### Summary: minimum direct gaps of crystals of space group C2/c

For 8 crystals of space group C2/c I computed the minimum direct gaps with LAK in VASP. The table gives the results. I used structures that had been relaxed beforehand with r2SCAN. Only the mean atomic mass is not a calculated quantity here, since it follows from the formula.

| crystal | minimum direct gap (eV) | mean atomic mass (u) |
|---|---|---|
| Ge2SnO6 | 3.386 | 40.00 |
| NaCaBO3 | 3.927 | 20.31 |
| SbO2 | 3.054 | 51.25 |
| NaZnBO3 | 3.908 | 24.53 |
| KSbS2 | 1.940 | 56.24 |
| Hf2N2O | 2.800 | 80.20 |
| YTaO4 | 4.961 | 55.64 |
| BiO2 | 1.818 | 80.33 |

As a tendency, the crystals whose minimum direct gap is larger have a lower mean atomic mass. One exception is YTaO4: its minimum direct gap is larger than that of Ge2SnO6 (4.961 eV against 3.386 eV), yet its mean atomic mass is higher (55.64 u against 40.00 u). The largest minimum direct gap I found is that of YTaO4 (4.961 eV). The smallest minimum direct gap is that of BiO2 (1.818 eV).